Below you find the minimum direct gaps for 11 crystals that contain gallium. The numbers are calculated values. We used optB88-vdW in Quantum ESPRESSO 7.5. We did not relax the structures with the same method. That step was done with PBEsol. Mean atomic mass comes straight from the chemical formula, not from the calculations.

| crystal | structure | mean atomic mass (u) | minimum direct gap (eV) |
|---|---|---|---|
| Ga3AlN4 | P-43m | 36.52 | 2.40 |
| YGaInN3 | C2/m | 52.58 | 0.91 |
| Sc3GaO6 | R3 | 30.06 | 4.46 |
| GaIn3O6 | R3 | 51.02 | 1.49 |
| AlGa2AsP2 | P3m1 | 50.55 | 1.40 |
| GaAl3As4 | Pmm2 | 56.29 | 1.38 |
| BaHfGa2O6 | I-42m | 55.13 | 2.71 |
| YAlGa2N4 | P-42m | 38.92 | 2.26 |
| GaN | wurtzite | 41.87 | 1.94 |
| Al3GaO6 | R3 | 24.67 | 5.03 |
| Sc2GaN3 | P-3m1 | 33.61 | 2.03 |

In most cases a larger minimum direct gap goes with a lower mean atomic mass. The tendency does not always hold. For BaHfGa2O6 the minimum direct gap is 2.71 eV, for GaN it is 1.94 eV. The mean atomic mass of BaHfGa2O6 is 55.13 u, which is higher than the 41.87 u of GaN.